Table of density of states near the Fermi level and c-axis Drude plasma energy, crystals of space group P-3m1

Calculated values of density of states near the Fermi level and c-axis Drude plasma energy follow for 12 crystals of space group P-3m1. Method: PBE. Program: VASP.

```
crystal   DOS within 0.2 eV of the Fermi level (states/eV per atom)  c-axis Drude plasma energy (eV)
Cu2Pt3                                                          1.3                              5.6
Zr2NbCN2                                                        0.3                              5.8
TiTa2C3                                                         0.3                              6.6
HfTi2C3                                                         0.1                              3.7
Al3Cu                                                           0.3                              9.7
In3Pd2                                                          0.3                              4.6
Pt2Ge3                                                          0.5                              5.7
LaAl2Ge2                                                        0.4                              1.9
Hf2NbN3                                                         0.3                              7.0
PdPt                                                            2.1                              5.9
In3Pt2                                                          0.2                              4.1
In3Ni2                                                          0.4                              4.2
```

No clear link between the density of states near the Fermi level and the c-axis Drude plasma energy appears in these results. Moving down the group in In3Ni2 4.2 eV, In3Pd2 4.6 eV, In3Pt2 4.1 eV, the c-axis Drude plasma energy shows no steady trend. The c-axis Drude plasma energy ranges from 1.9 eV for LaAl2Ge2 to 9.7 eV for Al3Cu.